Listed below are 7 crystals that contain copper with their band gap and maximum atomic spin moment, as calculated with PBE+U in VASP. Structural relaxation had been carried out earlier with a different method, PBEsol.

| crystal | structure | band gap (eV) | max. spin moment of an atom (μB) |
|---|---|---|---|
| CuPb2H4Cl2O4 | P4mm | 1.80 | 0.7 |
| CuPb2H4Br2O4 | P4mm | 1.64 | 0.7 |
| CuPb2H4BrClO4 | P4mm | 1.58 | 0.7 |
| FeCu2SiTe4 | Fmm2 | 0.35 | 3.5 |
| Cu2SeSO8 | Amm2 | 0.34 | 0.8 |
| Mn3CuF8 | P2/m | 0.20 | 4.7 |
| Li4NbCu3O8 | C2/m | 0.00 | 0.8 |

Crystals with a larger band gap tended to have a smaller maximum atomic spin moment. Compared with Li4NbCu3O8, FeCu2SiTe4 had a larger band gap, 0.35 eV against 0.00 eV, but a larger maximum atomic spin moment, 3.5 μB against 0.8 μB, contrary to the tendency. Divided into the 3 crystals that contain lead and the remaining ones, the table gave mean values of band gap of 1.67 eV and 0.22 eV. Of the crystals listed, CuPb2H4Cl2O4 had the largest band gap, 1.80 eV, and Li4NbCu3O8 had the smallest band gap, 0.00 eV.